## Films with (100) faces that contain oxygen compared by electron affinity, band gap and ionisation energy

Here we collect calculated electron affinity, band gap and ionisation energy for 7 films with (100) faces that contain oxygen. The calculations used rSCAN and were run in VASP. The crystal structures had been relaxed with r2SCAN before these calculations.

<table>
<tr><th>crystal</th><th>crystal structure</th><th>film</th><th>electron affinity (eV)</th><th>band gap (eV)</th><th>ionisation energy (eV)</th></tr>
<tr><td>BSbO4(100)</td><td>I-4</td><td>4.8 Å</td><td>2.736</td><td>3.880</td><td>6.62</td></tr>
<tr><td>HfO2(100)</td><td>Pca2_1</td><td>7.8 Å</td><td>2.929</td><td>4.596</td><td>7.52</td></tr>
<tr><td>LaTaSiGeO8(100)</td><td>I-4m2</td><td>10.4 Å</td><td>4.207</td><td>3.014</td><td>7.22</td></tr>
<tr><td>ZrSO(100)</td><td>P4/nmm</td><td>3.6 Å</td><td>4.386</td><td>2.368</td><td>6.75</td></tr>
<tr><td>TiGeO4(100)</td><td>P-42_1m</td><td>9.1 Å</td><td>5.852</td><td>2.467</td><td>8.32</td></tr>
<tr><td>HfSnO4(100)</td><td>Cmmm</td><td>13.4 Å</td><td>5.906</td><td>1.921</td><td>7.83</td></tr>
<tr><td>GeO2(100)</td><td>rutile</td><td>11.1 Å</td><td>6.101</td><td>2.761</td><td>8.86</td></tr>
</table>

The ionisation energy and the electron affinity tend to go together in this table: a higher ionisation energy usually comes with a larger electron affinity. HfO2(100) and ZrSO(100) go against this trend. HfO2(100) has the higher ionisation energy of the two (7.52 eV against 6.75 eV), yet its electron affinity (2.929 eV) is smaller than that of ZrSO(100) (4.386 eV). Averaged over the 3 crystals that contain germanium, the electron affinity is 5.387 eV. For the remaining crystals the mean is 3.989 eV.